## Computed distance to the site's neighbours and change in volume per atom for a set of point defects in crystals that contain germanium

Here we look at 11 point defects in crystals that contain germanium. For each of them the table gives the distance to the site's neighbours and change in volume per atom, calculated with PET-OMAD-S in UPET.

| crystal | crystal structure | defect | mean distance to neighbours (Å) | change in volume (%) |
|---|---|---|---|---|
| Si2GeC | P-4m2 | As-doped, cell of 32 atoms | 2.3356 | 0.2 |
| SiGe2Pb | P-4m2 | 12.5% Ga | 2.4483 | −2.3 |
| SiGe | Cm | Bi-doped, −1% biaxial strain in the (10-10) plane, cell of 54 atoms | 2.6346 | 0.8 |
| GePb | zinc blende | 12.5% Al | 2.5313 | −3.7 |
| CdGeAs2 | Amm2 | Al-doped, cell of 32 atoms | 2.4840 | −0.5 |
| SiGe2Sn | Pm | Ga-doped, cell of 24 atoms | 2.4379 | 0.4 |
| Si3GeSnC3 | Pm | 16.7% B | 1.9975 | 1.8 |
| BaMgAgGe2 | I-4m2 | As-doped, cell of 25 atoms | 2.7384 | 0.0 |
| Ti3NbSi2Ge2 | Pmmm | 12.5% Sb | 2.9440 | 2.5 |
| Ge4SnC | P3m1 | In-doped, cell of 24 atoms | 2.5782 | −1.0 |
| Ca3GeO | Imma | P-doped, cell of 30 atoms | 3.3164 | −0.7 |

No clear connection between the distance to the site's neighbours and the change in volume per atom can be seen among the crystals listed. GePb with 12.5% Al and Al-doped CdGeAs2 have nearly the same distance to the site's neighbours (2.5313 Å and 2.4840 Å), but clearly different changes in volume per atom: −3.7 % and −0.5 %.

Among the crystals in the table, P-doped Ca3GeO has the largest distance to the site's neighbours (3.3164 Å), and Si3GeSnC3 with 16.7% B has the smallest distance to the site's neighbours (1.9975 Å). On average, the distance to the site's neighbours is 2.3038 Å for the 3 crystals that contain carbon and 2.6919 Å for the rest.